## Calculated ionisation energy, mean nearest-neighbour distance and band gap of films that contain antimony

For 6 films that contain antimony, ionisation energy, mean nearest-neighbour distance and band gap were calculated with PBE in VASP and are tabulated below.

| crystal | crystal structure | film | ionisation energy (eV) | mean nearest-neighbour distance (Å) | band gap (eV) |
|---|---|---|---|---|---|
| InSb(110) | zinc blende | 11.7 Å | 4.526 | 2.860 | 0.5 |
| LiSbSe2(010) | Cm | 8.6 Å | 4.948 | 2.587 | 0.4 |
| In5Sb4As(100) | I-4m2 | 9.3 Å | 4.598 | 2.805 | 0.6 |
| Al3SbAsP(11-20) | P3m1 | 4.1 Å | 5.554 | 2.404 | 1.9 |
| SbAsTe2S(010) | C2/m | 8.1 Å | 4.856 | 2.510 | 1.0 |
| AlGa2SbPN(010) | – | 7 Å, Sb at the surface | 5.112 | 2.081 | 1.5 |

The mean nearest-neighbour distance spans from 2.081 Å for AlGa2SbPN(010) to 2.860 Å for InSb(110). Broadly, a crystal with a higher ionisation energy has a smaller mean nearest-neighbour distance. Compared with SbAsTe2S(010), LiSbSe2(010) has a higher ionisation energy (4.948 eV, 4.856 eV) and still a larger mean nearest-neighbour distance (2.587 Å, 2.510 Å).